Table of effective electron mass, band gap and effective hole mass for crystals of space group C2/m

Below, the effective electron mass, band gap and effective hole mass are listed for 8 crystals of space group C2/m. These values were obtained from calculations with MS2 in VASP. The calculations were done on structures that had previously been relaxed with PBEsol. No calculation was needed for the mean atomic mass, since it follows from the formula.

| crystal | electron mass (mₑ) | mean atomic mass (u) | band gap (eV) | hole mass (mₑ) |
|---|---|---|---|---|
| Sc2O3 | 2.274 | 27.6 | 4.23 | 2.51 |
| Zr3GeO8 | 0.621 | 39.5 | 2.58 | 2.04 |
| Ba2LaAg5S6 | 0.574 | 81.8 | 1.44 | 0.86 |
| Ba2LaAg5Te6 | 0.530 | 122.8 | 0.87 | 0.38 |
| Hf3GeO8 | 0.526 | 61.3 | 2.68 | 1.95 |
| Si3GeO8 | 0.434 | 23.7 | 4.47 | 1.26 |
| GeSn3O8 | 0.188 | 46.4 | 1.26 | 1.45 |
| NaIn2AgS4 | 0.181 | 61.1 | 1.34 | 0.92 |

Where the band gap is larger, the mean atomic mass is mostly lower. This does not hold for Ba2LaAg5S6 and GeSn3O8. The band gap of Ba2LaAg5S6 is larger (1.44 eV against 1.26 eV), but its mean atomic mass is higher, at 81.8 u against 46.4 u. The mean band gap is 3.04 eV among the 5 crystals that contain oxygen and 1.22 eV among the others. The largest band gap in the table is found for Si3GeO8 (4.47 eV), and the smallest for Ba2LaAg5Te6 (0.87 eV).